Crystals of three elements: refractive index at 589 nm, extinction coefficient at 193 nm and formation energy

Calculations with VASP 6.6.1 at the r2SCAN+D3(BJ) level have now been completed for 10 crystals of three elements, and the table gives their refractive index at 589 nm, extinction coefficient at 193 nm and formation energy.

```
crystal	refractive index at 589 nm	extinction coefficient at 193 nm	formation energy (eV/atom)
Mg2ZnAs2 (P3m1)	4.016	2.65	-0.6096
Zr2PtS6 (P-31m)	3.747	1.69	-1.3174
Hg4Se3S (Pm)	3.425	1.96	-0.2100
Hg4Se3S (Cm)	3.423	1.96	-0.2095
AgAuS2 (C2/m)	2.950	2.05	-0.1582
ZnCN2 (R-3m)	2.275	1.35	-0.1709
ScNbF8 (Amm2)	1.723	0.29	-3.6518
NbInF8 (Amm2)	1.681	0.35	-3.0803
NbGaF8 (Cmmm)	1.667	0.65	-3.0596
NbAlF8 (Amm2)	1.568	0.22	-3.4249
```

Where the extinction coefficient at 193 nm is higher, the refractive index at 589 nm is usually higher too. For AgAuS2 and Zr2PtS6, things go the other way: AgAuS2 leads in extinction coefficient at 193 nm with 2.05 against 1.69, but its refractive index at 589 nm is lower, at 2.950 compared with 3.747. The 4 crystals that contain niobium have a mean refractive index at 589 nm of 1.660, and the others one of 3.306.